We calculated the mean nearest-neighbour distance and density of 7 crystals that contain caesium with PET-OMAD-S, using UPET, and the results are given below. The mean atomic mass was derived from the formula rather than computed.

```
crystal                     mean nearest-neighbour distance (Å)  mean atomic mass (u)  density (g/cm³)
Cs2CdPbBr6 (Pmm2)                                          2.99                 106.5             4.80
CsCl (rock salt)                                           3.44                  84.2             3.42
CsCaBr3 (cubic perovskite)                                 3.05                  82.5             3.82
Cs2InBiCl6 (P4/mmm)                                        2.92                  80.2             3.88
Cs3RbF4 (Pm-3m)                                            2.94                  70.0             4.58
CsKPdCl4 (Imma)                                            2.58                  60.0             3.08
CsScF4 (I-4m2)                                             2.09                  42.3             3.45
```

The mean nearest-neighbour distance ranged from 2.09 Å for CsScF4 to 3.44 Å for CsCl. As a tendency, crystals with a higher mean atomic mass also showed a larger mean nearest-neighbour distance. A counterexample was Cs2CdPbBr6 compared with CsCl. Its mean atomic mass of 106.5 u exceeded the 84.2 u of CsCl, but its mean nearest-neighbour distance of 2.99 Å was smaller than the 3.44 Å of CsCl.